**Computed shear modulus and Debye temperature for a set of crystals that contain yttrium**

For 20 crystals that contain yttrium, the shear modulus and Debye temperature are given in the following table. The values were obtained from calculations with SevenNet-l3i5 in SevenNet.

| crystal | shear modulus (GPa) | elastic Debye temperature (K) |
|---|---|---|
| YInP2 (P4/mmm) | 29 | 286.46 |
| YNbO4 (Imm2) | 17 | 286.81 |
| Y2Sc2AlN5 (R3m) | 98 | 635.88 |
| Ba2YNbO6 (P4/mmm) | 72 | 463.78 |
| Y3BiSe2O4 (Amm2) | 18 | 217.87 |
| YScInN3 (I4mm) | 91 | 540.78 |
| YCu (CsCl type) | 24 | 241.72 |
| YBiSeO2 (Cmcm) | 21 | 212.90 |
| GdY2Fe9 (R3m) | 30 | 267.63 |
| YPtSb (half-Heusler) | 38 | 232.19 |
| LuYZrTa (Pmm2) | 23 | 182.42 |
| YCr2B6 (Immm) | 128 | 786.10 |
| La2YScBe4O10 (P1) | 63 | 518.74 |
| YAsO4 (I4_1/amd) | 52 | 468.80 |
| YGaN2 (Pmc2_1) | 32 | 340.48 |
| LuYCu2 (Heusler) | 25 | 217.18 |
| Lu2YAlN4 (R3m) | 91 | 463.15 |
| Y6AlN7 (C2/m) | 94 | 564.81 |
| YSc2InN4 (I-4m2) | 101 | 597.90 |
| YB6 (Pm-3m) | 48 | 565.92 |

When the crystals are compared in pairs, the one with the higher Debye temperature usually also has the higher shear modulus. Not all crystals follow the trend, as YNbO4 and LuYCu2 show. The Debye temperature is higher for YNbO4 (286.81 K versus 217.18 K), but the shear modulus of YNbO4, 17 GPa, is lower than that of LuYCu2, 25 GPa. Another exception is seen when YB6 is compared with Lu2YAlN4. Although the Debye temperature of YB6 is higher (565.92 K versus 463.15 K), the shear modulus of YB6 is lower, with 48 GPa against 91 GPa. Clearly different values of shear modulus are obtained for Y6AlN7 (94 GPa) and YB6 (48 GPa), even though their Debye temperature is nearly the same (564.81 K and 565.92 K). The highest Debye temperature in the table is found for YCr2B6 (786.10 K), and the lowest Debye temperature for LuYZrTa (182.42 K).

These results do not indicate whether each crystal can be made. Some of the crystals have so far been described only on paper.